**A comparison of point defects in crystals that contain oxygen by distance to the site's neighbours and change in volume per atom**

The table below lists the distance to the site's neighbours and change in volume per atom of 13 point defects in crystals that contain oxygen, all of which I calculated with MACE-MPA-0 in MACE 0.3.16.

\begin{tabular}{lrrrr}
\hline
crystal & crystal structure & defect & mean distance to neighbours (Å) & change in volume (\%) \\
\hline
SrZrNb2O8 & C2 & 12.5\% As & 2.5573 & 17.68 \\
MgCdSiSnO6 & R3 & Au-doped, cell of 40 atoms & 2.3820 & 3.50 \\
ZnO & wurtzite & 5.56\% Te & 2.3668 & 2.94 \\
LiTaO3 & R3c & Cd-doped, cell of 40 atoms & 2.2006 & 2.03 \\
MgO & rock salt & Ca-doped, cell of 54 atoms & 2.2442 & 1.80 \\
BaEuTi2O6 & P4/mmm & 8.33\% N & 1.9141 & 1.72 \\
HfO2 & Pca2\_1 & 6.25\% Y & 2.2943 & 1.60 \\
ZrTi3O8 & C222 & Ta-doped, cell of 36 atoms & 1.9943 & 1.50 \\
SrTiO3 & I4/mcm & Mo-doped, cell of 40 atoms & 2.0330 & 1.20 \\
Si2GeSnO8 & Pm & Sb-doped, cell of 48 atoms & 2.0027 & 0.56 \\
SrMn2O4 & I4\_1/a & Zn-doped, cell of 28 atoms & 2.0011 & 0.12 \\
HfAl2CdO6 & P-3m1 & Zn-doped, cell of 40 atoms & 2.1952 & -1.73 \\
AlGaO3 & Cm & Si-doped, cell of 30 atoms & 1.8401 & -2.39 \\
\hline
\end{tabular}

- I found the largest change in volume per atom for SrZrNb2O8 with 12.5% As, at 17.68 %, while the smallest belongs to Si-doped AlGaO3, at -2.39 %.
- In general I found that a larger distance to the site's neighbours goes together with a larger change in volume per atom, but not in every case.
- I noticed at least one case that does not fit. With 2.1952 Å, the distance to the site's neighbours of Zn-doped HfAl2CdO6 is larger than the 1.9141 Å of BaEuTi2O6 with 8.33% N, but the change in volume per atom of Zn-doped HfAl2CdO6 is smaller, at -1.73 % against 1.72 %.
- For the 3 crystals that contain strontium, I got a mean change in volume per atom of 6.33 %, compared with 1.15 % for all other crystals in the table.